Calculated values of the densities of states near the Fermi level are given below for 18 crystals that contain vanadium. They were obtained with SCAN, using VASP. It should be borne in mind that the mean atomic mass is determined by the chemical formula alone and was not calculated.

| crystal | structure | DOS within 0.2 eV of the Fermi level (states/eV per atom) | mean atomic mass (u) |
|---|---|---|---|
| V2W3N5 | P-6m2 | 0.42 | 72 |
| TiVAs | P4/nmm | 0.55 | 58 |
| V2RuMo | Heusler | 0.39 | 75 |
| TiVCrN3 | P3m1 | 0.43 | 32 |
| VPbO3 | cubic perovskite | 0.30 | 61 |
| NbV | CsCl type | 1.75 | 72 |
| NbVSi | P3m1 | 0.52 | 57 |
| V2CoNiSi2 | R3m | 0.73 | 46 |
| VRh2Sn | I4/mmm | 0.69 | 94 |
| TaNb2VN4 | R3m | 0.59 | 59 |
| VGe3 | Pm-3n | 0.51 | 67 |
| VWSi2 | Pmmm | 0.63 | 73 |
| ScV2IN2 | P-6m2 | 0.69 | 50 |
| VW | Cmmm | 0.89 | 117 |
| VPbS3 | cubic perovskite | 0.61 | 71 |
| VIr3 | Cu3Au type | 0.46 | 157 |
| TaVC2 | P4/mmm | 0.47 | 64 |
| VPt3 | Cu3Au type | 0.81 | 159 |

The density of states near the Fermi level and the mean atomic mass do not appear to be related in any clear way for the crystals listed here. The highest density of states near the Fermi level in the table is found for NbV (1.75 states/eV per atom), and the lowest density of states near the Fermi level for VPbO3 (0.30 states/eV per atom). The mean density of states near the Fermi level is 0.95 states/eV per atom among the 3 crystals that contain niobium and 0.57 states/eV per atom among the remaining ones.